The table below lists density, maximum zone-centre phonon frequency without LO shift, volume per atom and minimum optical phonon frequency for 7 crystals that contain fluorine, all calculated with MACE-MPA-0 in MACE 0.3.16.

| crystal | structure | density (g/cm³) | max. phonon at Γ, no LO shift (cm⁻¹) | volume per atom (Å³) | min. optical phonon at Γ (cm⁻¹) |
|---|---|---|---|---|---|
| MgF2 | P4_2/mnm | 3.019 | 484 | 11.42 | 102 |
| Li2VF6 | P-31m | 3.023 | 572 | 10.91 | 142 |
| Mg3CoF8 | Cmmm | 3.372 | 486 | 11.65 | 97 |
| Li2ZrF6 | P-31m | 3.417 | 559 | 11.83 | 155 |
| VF2 | rutile | 3.780 | 424 | 13.02 | 68 |
| LiCr2InF8 | I422 | 4.302 | 475 | 12.15 | -71 |
| LiInNi2F8 | I422 | 4.760 | 490 | 11.37 | -113 |

The maximum zone-centre phonon frequency without LO shift is highest for Li2VF6, at 572 cm⁻¹, and lowest for VF2, at 424 cm⁻¹. In most cases a higher maximum zone-centre phonon frequency without LO shift goes along with a smaller volume per atom. The trend breaks for Li2ZrF6 and MgF2. With 559 cm⁻¹ against 484 cm⁻¹, the maximum zone-centre phonon frequency without LO shift of Li2ZrF6 is higher, while its volume per atom of 11.83 Å³ is larger than the 11.42 Å³ of MgF2. Averaged over the 4 crystals that contain lithium, the maximum zone-centre phonon frequency without LO shift is 524 cm⁻¹. The others average 465 cm⁻¹.

When reading the table, treat any frequency listed as negative as imaginary. That tells us the structure would not stay in this form.